# Calculated minimum direct gap and ionisation energy of films with (100) faces

For this exercise we computed the minimum direct gap and ionisation energy of 15 films with (100) faces with PBEsol, using GPAW 26.7.0, and collected the results in the following table.

```
crystal           crystal structure                     film  minimum direct gap (eV)  ionisation energy (eV)
ZrO2(100)                    P2_1/c                   15.2 Å                     3.41                     7.3
Cs3H3Cl2F4(100)                   –   9 Å, Cl at the surface                     4.89                     6.9
MgSiO3(100)                    Pnma                    7.4 Å                     3.45                     6.5
MgCd2Se3(100)                 I-4m2                   10.7 Å                     1.59                     5.8
MgZnO2(100)                  Pmn2_1                    6.5 Å                     2.26                     5.8
Al3In2AsP4(100)                Imm2                    6.0 Å                     0.76                     5.5
Zr3Hf2O10(100)                    –   9 Å, Hf at the surface                     3.27                     5.2
Li3ICl2(100)                 I4/mmm                    7.8 Å                     3.28                     5.2
K2PtH4(100)                  I4/mmm                    8.5 Å                     2.74                     5.0
SiGeSn(100)                    Ima2          4.1 Å, H-capped                     1.77                     4.9
GeSn(100)                      Pmna          6.4 Å, H-capped                     1.15                     4.6
Y3P3Se2O10(100)                   –  10 Å, Se at the surface                     1.85                     4.6
SiGe(100)                      Ama2          7.8 Å, H-capped                     1.07                     4.6
Si2Ge(100)                     C2/m         11.7 Å, H-capped                     0.86                     4.5
Ca2ZrGeB2P2(100)                  –   8 Å, Zr at the surface                     0.29                     3.3
```

There is a general tendency in the table for the ionisation energy to increase as the minimum direct gap increases. Contrary to this tendency, Y3P3Se2O10(100) has a larger minimum direct gap than Al3In2AsP4(100) (1.85 eV against 0.76 eV), while its ionisation energy is lower (4.6 eV against 5.5 eV).

Likewise, the ionisation energy of K2PtH4(100), 5.0 eV, is lower than that of MgCd2Se3(100), 5.8 eV, even though the minimum direct gap of K2PtH4(100) is larger (2.74 eV versus 1.59 eV). The 5 crystals that contain germanium have a mean minimum direct gap of 1.03 eV, while the others average 2.75 eV.